Calculated values of net spin moments per atom for 7 crystals of space group P4/mmm follow. Method: PBE, program: CP2K. Unlike the other columns, mean atomic mass follows directly from the formula.

| crystal | net moment per atom (μB) | mean atomic mass (u) |
|---|---|---|
| CsLiCuF4 | 0.143 | 40 |
| Ba2HfCrO6 | 0.200 | 60 |
| Al2CoPt | 0.200 | 77 |
| AlCo2Ag | 0.670 | 63 |
| Al2Fe | 0.000 | 37 |
| NbCrCN | 0.664 | 43 |
| MnFePt6 | 1.122 | 160 |

The net spin moment per atom ranges from 0.000 μB for Al2Fe to 1.122 μB for MnFePt6. The net spin moment per atom and the mean atomic mass tend to increase together across the table. NbCrCN and Al2CoPt go against this: NbCrCN has the larger net spin moment per atom (0.664 μB against 0.200 μB), yet its mean atomic mass is lower, 43 u against 77 u.